**Calculated mean nearest-neighbour distance and density of crystals that contain oxygen**

Ran 10 crystals that contain oxygen in CP2K with PBE+D3(BJ). The table lists the resulting mean nearest-neighbour distance and density.

| crystal | structure | mean nearest-neighbour distance (Å) | density (g/cm³) |
|---|---|---|---|
| CdSnO3 | Pnma | 2.1322 | 7.321 |
| CuSnO2 | Pm | 2.0900 | 6.183 |
| Ga2O3 | Ia-3 | 1.9642 | 6.027 |
| LiInO2 | R-3m | 2.2245 | 5.749 |
| ZnAlInO4 | R3m | 1.9556 | 5.624 |
| Mg2GeSnO4 | Pm | 2.0209 | 4.161 |
| BaO10 | P4/mcc | 1.4162 | 3.096 |
| LiAlH2CO5 | Imma | 1.3228 | 2.315 |
| SiO2 | Pna2_1 | 1.6181 | 2.303 |
| Li2O | Pn-3m | 1.7810 | 1.426 |

CdSnO3 has the highest density in the table, 7.321 g/cm³. Li2O has the lowest, 1.426 g/cm³. Mean nearest-neighbour distance and density tend to rise together here. There are exceptions. LiInO2 and CuSnO2 go against this. Mean nearest-neighbour distance: 2.2245 Å for LiInO2, 2.0900 Å for CuSnO2. Density: 5.749 g/cm³ for LiInO2, 6.183 g/cm³ for CuSnO2. So LiInO2 has the larger mean nearest-neighbour distance but the lower density. Mean density for the 3 crystals that contain tin: 5.888 g/cm³. For the rest: 3.791 g/cm³. Some of these crystals exist only on paper. Whether all of them can be made is not shown by these calculations.